**Calculated mean nearest-neighbour distance, density of states near the Fermi level and Fermi velocity of crystals that contain niobium**

The following data cover 15 crystals that contain niobium. For each crystal they give the mean nearest-neighbour distance, density of states near the Fermi level and Fermi velocity, calculated with TPSS in VASP 6.6.1.

```
crystal	structure	mean nearest-neighbour distance (Å)	DOS within 0.2 eV of the Fermi level (states/eV per atom)	mean Fermi velocity (×10⁵ m/s)
TaNbC2	P4/mmm	2.245	0.3	8.56
NbB2	P6/mmm	2.014	0.3	8.16
NbSi	Cmmm	2.598	0.5	7.25
TaNb	P4/mmm	2.761	1.2	5.51
Nb2SiN	P4/mmm	2.401	0.6	5.46
NbMoN	P3m1	2.142	0.7	5.43
NbRu3	Cu3Au type	2.745	1.1	4.86
NbAlC2	P4/mmm	2.192	0.2	4.82
NbN	NiAs type	2.254	0.3	4.47
NbC	NiAs type	2.297	0.5	4.24
TiNbAl2	Pmmm	2.808	0.6	3.97
NbMo3	Cu3Au type	2.860	1.6	3.62
NbRu	CsCl type	2.744	1.6	3.33
NbCoNiIr	Pmmm	2.627	0.5	3.30
NbAs	NiAs type	2.640	0.4	2.98
```

Of the crystals listed, NbMo3 has the largest mean nearest-neighbour distance, at 2.860 Å. The smallest mean nearest-neighbour distance belongs to NbB2, at 2.014 Å. Where the density of states near the Fermi level is higher, the mean nearest-neighbour distance is usually larger as well. NbMoN runs against this tendency when compared with NbAs. Its density of states near the Fermi level is higher, with 0.7 states/eV per atom as opposed to 0.4 states/eV per atom. Its mean nearest-neighbour distance, however, is smaller, with 2.142 Å as opposed to 2.640 Å.